# Films that contain phosphorus, mean nearest-neighbour distance, electron affinity, band gap and ionisation energy

Here are mean nearest-neighbour distance, electron affinity, band gap and ionisation energy for 14 films that contain phosphorus. All values come from PBEsol calculations run in Quantum ESPRESSO.

| crystal | crystal structure | film | mean nearest-neighbour distance (Å) | electron affinity (eV) | band gap (eV) | ionisation energy (eV) |
|---|---|---|---|---|---|---|
| SrCaPBr(110) | P4/mmm | 9.2 Å | 2.9208 | 2.80 | 0.5 | 3.3 |
| In2AsP(110) | – | 8 Å, As at the surface | 2.5387 | 3.84 | 1.1 | 4.9 |
| GaIn2AsP2(11-20) | P3m1 | 6.2 Å | 2.4605 | 4.71 | 0.5 | 5.2 |
| Ga2InAs2P(100) | I-4m2 | 4.0 Å | 2.3880 | 3.87 | 1.1 | 5.0 |
| Ga3As2P(10-10) | P6_3mc | 10.2 Å | 2.3787 | 3.98 | 0.9 | 4.9 |
| Al2AsP(110) | – | 8 Å, P at the surface | 2.3716 | 4.42 | 1.1 | 5.5 |
| GaP(110) | zinc blende | 7.7 Å | 2.3307 | 4.24 | 1.1 | 5.4 |
| AlGa2AsP2(010) | Cm | 3.9 Å | 2.3120 | 3.80 | 1.8 | 5.6 |
| AlP(110) | zinc blende | 3.9 Å | 2.2907 | 3.86 | 2.2 | 6.0 |
| Al6AsP4N(100) | – | 8 Å, N at the surface | 2.1909 | 4.04 | 1.3 | 5.3 |
| Al2GaP2N(010) | – | 12 Å, N at the surface | 2.1643 | 4.03 | 0.7 | 4.8 |
| AlBPN(11-20) | P3m1 | 7.9 Å | 1.7061 | 3.53 | 1.7 | 5.2 |
| B2PN(11-20) | P3m1 | 8.6 Å | 1.6269 | 3.98 | 0.7 | 4.7 |
| B4PN3(010) | Cm | 5.4 Å | 1.4848 | 3.17 | 2.5 | 5.7 |

On the whole, crystals with a higher ionisation energy also have a larger band gap, though not every pair follows this. Not every pair follows it. For Al2AsP(110) the ionisation energy is 5.5 eV and for AlBPN(11-20) it is 5.2 eV, but the band gap of Al2AsP(110) (1.1 eV) is smaller than that of AlBPN(11-20) (1.7 eV).